**Change in volume per atom, distance to the site's neighbours and maximum gap near the Fermi level of point defects in crystals that contain selenium**

For 17 point defects in crystals that contain selenium, the change in volume per atom, distance to the site's neighbours and maximum gap near the Fermi level were calculated with LDA. The calculations were run in CP2K, and the results are collected in the table.

```
crystal     crystal structure                      defect  change in volume (%)  mean distance to neighbours (Å)  max. gap near the Fermi level (eV)
Pb2SeS                 P4/mmm                       25% I                  5.37                             3.14                                0.20
MoSeS                    C2/m  Te-doped, cell of 24 atoms                  3.09                             2.68                                0.68
Cd3TeSe2                 P3m1                     12.5% P                 −1.39                             2.47                                0.20
Sn3SeS5                  P3m1                       5% Cl                  1.19                             2.74                                0.57
Cd4SeS3                  P3m1                    6.25% Al                 −0.27                             2.38                                0.82
Zn6Te5Se                 P31m                    16.7% In                  6.02                             2.86                                0.65
MoSe2                P6_3/mmc  Sc-doped, cell of 24 atoms                  1.08                             2.58                                0.43
BiSeI                    Pnma                    12.5% As                 −0.44                             2.78                                1.12
Cd6SeS5                    Cm  Te-doped, cell of 24 atoms                  2.69                             2.73                                0.69
MgSc2Se4             I4_1/amd  Cu-doped, cell of 28 atoms                 −2.42                             2.40                                0.56
ZnIn2Se4                  I-4  Hg-doped, cell of 35 atoms                 −0.63                             2.63                                0.76
ZrSnSe3S                 P3m1  Br-doped, cell of 24 atoms                  0.85                             2.79                                0.21
Zn6TeSe3S2                 Pm  Cl-doped, cell of 24 atoms                  1.33                             2.54                                0.50
Mo2Te3Se                 P3m1  As-doped, cell of 24 atoms                 −2.51                             2.55                                0.32
Zn2TeSe                   R3m   I-doped, cell of 28 atoms                  3.22                             2.81                                0.57
Ga4In4Se7S               P3m1                    8.33% Zn                 −1.35                             2.41                                0.29
Zn5CdTeSe5                 Cm                      10% Cu                 −1.12                             2.38                                0.78
```

The distance to the site's neighbours of BiSeI with 12.5% As, 2.78 Å, is close to that of I-doped Zn2TeSe, 2.81 Å. The change in volume per atom, however, is −0.44 % for BiSeI with 12.5% As and 3.22 % for I-doped Zn2TeSe. In general, the change in volume per atom is larger where the distance to the site's neighbours is larger. An exception is found for As-doped Mo2Te3Se and Cd4SeS3 with 6.25% Al: the distance to the site's neighbours of As-doped Mo2Te3Se is larger (2.55 Å against 2.38 Å), yet its change in volume per atom is smaller (−2.51 % against −0.27 %). The 4 crystals that contain cadmium have a mean distance to the site's neighbours of 2.49 Å, the others one of 2.69 Å.